A look at the lattice parameter a, bulk modulus and Poisson's ratio of crystals with the zinc-blende structure

I ran PET-OMAD-S+D3(BJ) calculations in UPET 0.3.1 for 11 crystals with the zinc-blende structure, and the table collects the resulting lattice parameter a, bulk modulus and Poisson's ratio.

| crystal | a (Å) | bulk modulus (GPa) | Poisson's ratio |
|---|---|---|---|
| BN | 3.59 | 371.9 | 0.148 |
| BP | 4.49 | 165.8 | 0.176 |
| BAs | 4.74 | 140.3 | 0.187 |
| InN | 4.96 | 137.6 | 0.335 |
| AlN | 4.35 | 201.3 | 0.259 |
| AlP | 5.43 | 87.7 | 0.291 |
| CdSe | 6.02 | 56.3 | 0.388 |
| LiBr | 5.70 | 23.2 | 0.384 |
| CdS | 5.77 | 64.9 | 0.389 |
| AlSb | 6.09 | 56.4 | 0.272 |
| GaP | 5.39 | 84.2 | 0.271 |

As a rule of thumb, the Poisson's ratio and the bulk modulus pull in opposite directions here: where the Poisson's ratio is higher, the bulk modulus tends to be lower. The rule does not hold for InN compared with AlSb. Its Poisson's ratio is higher (0.335 versus 0.272), but its bulk modulus is higher (137.6 GPa versus 56.4 GPa). On average, the Poisson's ratio is 0.170 for the 3 crystals that contain boron and 0.324 for the rest.